Crystals of three elements: mean nearest-neighbour distance, density and formation energy

This table presents the mean nearest-neighbour distance, density and formation energy of 16 crystals of three elements. The values were computed with r2SCAN using the unnamed code.

```json
[
  {"crystal": "Li2SeO4 (P2_1/c)", "mean nearest-neighbour distance (Å)": 1.72, "density (g/cm³)": 2.91, "formation energy (eV/atom)": -1.561},
  {"crystal": "MgZn5O6 (P3m1)", "mean nearest-neighbour distance (Å)": 1.97, "density (g/cm³)": 5.24, "formation energy (eV/atom)": -1.838},
  {"crystal": "Al2In3N5 (R3m)", "mean nearest-neighbour distance (Å)": 1.99, "density (g/cm³)": 5.78, "formation energy (eV/atom)": -0.579},
  {"crystal": "NbInO4 (P-4m2)", "mean nearest-neighbour distance (Å)": 2.02, "density (g/cm³)": 6.70, "formation energy (eV/atom)": -2.381},
  {"crystal": "Ti2AlN3 (C2/m)", "mean nearest-neighbour distance (Å)": 2.03, "density (g/cm³)": 4.98, "formation energy (eV/atom)": -1.680},
  {"crystal": "MgBi2O6 (Pmn2_1)", "mean nearest-neighbour distance (Å)": 2.08, "density (g/cm³)": 7.50, "formation energy (eV/atom)": -1.248},
  {"crystal": "YNbO4 (P-4m2)", "mean nearest-neighbour distance (Å)": 2.09, "density (g/cm³)": 5.94, "formation energy (eV/atom)": -3.217},
  {"crystal": "ZrTa5C6 (P-3m1)", "mean nearest-neighbour distance (Å)": 2.24, "density (g/cm³)": 12.98, "formation energy (eV/atom)": -0.810},
  {"crystal": "NbGaCl6 (R-3)", "mean nearest-neighbour distance (Å)": 2.44, "density (g/cm³)": 2.83, "formation energy (eV/atom)": -1.318},
  {"crystal": "Ti2SeS (P-6m2)", "mean nearest-neighbour distance (Å)": 2.51, "density (g/cm³)": 5.38, "formation energy (eV/atom)": -1.410},
  {"crystal": "SrCuGe3 (I4mm)", "mean nearest-neighbour distance (Å)": 2.64, "density (g/cm³)": 6.15, "formation energy (eV/atom)": -0.343},
  {"crystal": "ZrSn3Se8 (R-3m)", "mean nearest-neighbour distance (Å)": 2.72, "density (g/cm³)": 5.49, "formation energy (eV/atom)": -0.660},
  {"crystal": "LiAg2Sn (Pm-3m)", "mean nearest-neighbour distance (Å)": 2.75, "density (g/cm³)": 7.80, "formation energy (eV/atom)": -0.116},
  {"crystal": "NbPt2Mo (Pmm2)", "mean nearest-neighbour distance (Å)": 2.76, "density (g/cm³)": 15.37, "formation energy (eV/atom)": -0.534},
  {"crystal": "CuAg5Sn6 (P-3m1)", "mean nearest-neighbour distance (Å)": 2.77, "density (g/cm³)": 8.15, "formation energy (eV/atom)": 0.085},
  {"crystal": "Zn3Ag3Sn2 (Pmm2)", "mean nearest-neighbour distance (Å)": 2.79, "density (g/cm³)": 8.40, "formation energy (eV/atom)": 0.115}
]
```

The mean nearest-neighbour distance is largest for Zn3Ag3Sn2, with 2.79 Å, and smallest for Li2SeO4, with 1.72 Å. As a rule, those crystals whose formation energy is higher also have a mean nearest-neighbour distance that is larger. An exception is Al2In3N5 compared with Ti2SeS. Its formation energy is higher: -0.579 eV/atom versus -1.410 eV/atom. Its mean nearest-neighbour distance is smaller: 1.99 Å versus 2.51 Å.